In this example we computed the lattice parameter a, elastic constant C11, formation energy and elastic constant C33 of 6 crystals of space group P-62m that contain lead. Every calculation used PET-OMat-S and was run in UPET 0.3.1.

```
crystal    a (Å)  C11 (GPa)  formation energy (eV/atom)  C33 (GPa)
ThIrPb    7.7035      182.6                     −0.6144        179
ThCoPb    7.4585      143.5                     −0.2590        147
ThNiPb    7.4815      125.0                     −0.3691        139
LiMg10Pb  5.5306       51.5                     −0.0210         56
Mg10ZnPb  5.4688       52.5                     −0.0063         51
Mg10InPb  5.5523       51.1                     −0.0272         49
```

The elastic constant C33 was highest for ThIrPb at 179 GPa and lowest for Mg10InPb at 49 GPa. The elastic constant C33 and the elastic constant C11 tended to move together. Crystals whose elastic constant C33 was higher mostly had an elastic constant C11 that was higher. The trend breaks for LiMg10Pb and Mg10ZnPb. Although the elastic constant C33 of LiMg10Pb is higher (56 GPa, compared with 51 GPa for Mg10ZnPb), the elastic constant C11 of LiMg10Pb is lower (51.5 GPa, compared with 52.5 GPa).